The table lists the volume per atom, formation energy and density of 13 crystals of space group P6_3/mmc, calculated with r2SCAN in the unnamed plane-wave code.

| crystal | volume per atom (Å³) | formation energy (eV/atom) | density (g/cm³) |
|---|---|---|---|
| Sc2Al | 21.26 | -0.3976 | 3.0 |
| AlCuS2 | 18.50 | -0.8593 | 3.5 |
| LiAg3 | 16.60 | -0.1117 | 8.3 |
| Ta3SiC2 | 12.79 | -0.6146 | 12.9 |
| Hf3C2 | 15.14 | -0.8743 | 12.3 |
| ScAl3C3 | 11.58 | -0.5472 | 3.3 |
| NaAuSe | 22.89 | -0.6388 | 7.2 |
| HfNbN2 | 11.15 | -1.5023 | 11.2 |
| LiNbCl3 | 28.15 | -1.3316 | 2.4 |
| GaMo2C | 13.24 | -0.1567 | 8.6 |
| Zr4AlN3 | 14.21 | -1.5920 | 6.3 |
| ZrP | 18.72 | -1.5655 | 5.4 |
| Mn3Pt | 11.65 | 0.1511 | 12.8 |

The density does not follow the formation energy in any clear way here. The highest formation energy belongs to Mn3Pt (0.1511 eV/atom), the lowest to Zr4AlN3 (-1.5920 eV/atom). For AlCuS2 and Hf3C2, the density differs clearly (3.5 g/cm³ and 12.3 g/cm³), although the formation energy is nearly the same (-0.8593 eV/atom and -0.8743 eV/atom).